Work function and density of states near the Fermi level across films with (10-10) faces that contain carbon

For 8 films with (10-10) faces that contain carbon we now have work function and density of states near the Fermi level, calculated at the r2SCAN level in VASP 6.6.1. They are all in the table. Structures come from an earlier relaxation with PBE.

```
crystal          crystal structure    film  work function (eV)  DOS within 0.2 eV of the Fermi level (states/eV per atom)
ZrHf2CN2(10-10)              P-3m1  11.3 Å                 3.8                                                       0.24
Hf2TiC3(10-10)               P-3m1  11.2 Å                 3.6                                                       0.42
Ti3CN2(10-10)                P-3m1   5.2 Å                 3.9                                                       0.44
TiWC2(10-10)                  R-3m   3.5 Å                 3.9                                                       0.51
TiVC2(10-10)                  R-3m   4.3 Å                 4.3                                                       0.56
Ti2CN(10-10)                 P-3m1   7.8 Å                 2.9                                                       0.59
HfTiC2(10-10)                 R-3m   4.6 Å                 3.7                                                       0.78
V2AlC(10-10)              P6_3/mmc   7.6 Å                 4.1                                                       0.84
```

TiVC2(10-10) comes out with the largest work function, 4.3 eV. The smallest work function belongs to Ti2CN(10-10), at 2.9 eV. There is no obvious pattern linking density of states near the Fermi level to work function among these crystals.